We start from a table of 9 crystals of three elements. The columns give the formation energy and mean nearest-neighbour distance, which were obtained from SevenNet-0 calculations run in SevenNet 0.13.0. The mean atomic mass needs no calculation of the electronic structure. The formula is enough to give it.

| crystal | mean atomic mass (u) | formation energy (eV/atom) | mean nearest-neighbour distance (Å) |
|---|---|---|---|
| Si3Ge4Sn (P-43m) | 62 | 0.0158 | 2.46 |
| KInPd (half-Heusler) | 87 | -0.0888 | 3.01 |
| Mg2Ni2Sn (P4/mbm) | 57 | -0.2040 | 2.57 |
| LuVGe4 (F222) | 86 | -0.2768 | 2.73 |
| Cd2SeS (F-43m) | 84 | -0.6296 | 2.61 |
| CaCu2Te2 (P-3m1) | 84 | -0.6496 | 2.76 |
| Ti2CuS4 (spinel) | 41 | -1.1761 | 2.31 |
| AlPO4 (P6_422) | 20 | -2.6913 | 1.57 |
| SrTiO3 (I4/mcm) | 37 | -3.1846 | 2.12 |

Reading down the mean nearest-neighbour distance column, KInPd has the largest value at 3.01 Å, and AlPO4 has the smallest at 1.57 Å. Now compare mean nearest-neighbour distance with mean atomic mass. On the whole, the crystals with a larger mean nearest-neighbour distance are also the ones whose mean atomic mass is higher. An exception appears with Mg2Ni2Sn and Si3Ge4Sn. Although Mg2Ni2Sn has the larger mean nearest-neighbour distance (2.57 Å against 2.46 Å), its mean atomic mass of 57 u is lower than the 62 u of Si3Ge4Sn. The mean nearest-neighbour distance alone does not settle the mean atomic mass. For Mg2Ni2Sn and Cd2SeS, the mean nearest-neighbour distance is 2.57 Å and 2.61 Å, nearly equal, but the mean atomic mass is 57 u and 84 u.